Using MACE 0.3.16 with MACE-MPA-0, we computed Young's modulus, elastic constant C44 and longitudinal speed of sound for 11 crystals of space group P3m1. The values follow.

| crystal | Young's modulus (GPa) | C44 (GPa) | longitudinal speed of sound (km/s) |
|---|---|---|---|
| Nb3W2Mo | 218.5 | 112 | 5.574 |
| Ga3SbAsP | 77.5 | 28 | 4.469 |
| TiNbN2 | 155.1 | 55 | 7.276 |
| NbCo2Cu | 115.1 | 45 | 4.800 |
| Ga2BiAs | 44.4 | 16 | 3.247 |
| Zr2NbSiC4 | 93.2 | 26 | 6.275 |
| InCu3Au3Sn5 | 48.5 | 22 | 3.116 |
| Hf2Ge3SnO9 | 114.3 | 33 | 5.073 |
| Zn2Hg2SeS3 | 53.2 | 17 | 3.654 |
| ZnCoTe2 | 38.8 | 15 | 3.155 |
| CoNiCu3Pt | 169.7 | 51 | 4.749 |

A higher elastic constant C44 mostly goes with a higher Young's modulus. This does not hold for Ga3SbAsP and Zr2NbSiC4. Although Ga3SbAsP has the higher elastic constant C44 (28 GPa against 26 GPa), its Young's modulus of 77.5 GPa is lower than the 93.2 GPa of Zr2NbSiC4.

The 4 crystals that contain niobium have a mean Young's modulus of 145.5 GPa, the others one of 78.1 GPa. Of all entries, Nb3W2Mo has the highest Young's modulus, at 218.5 GPa, and ZnCoTe2 the lowest, at 38.8 GPa.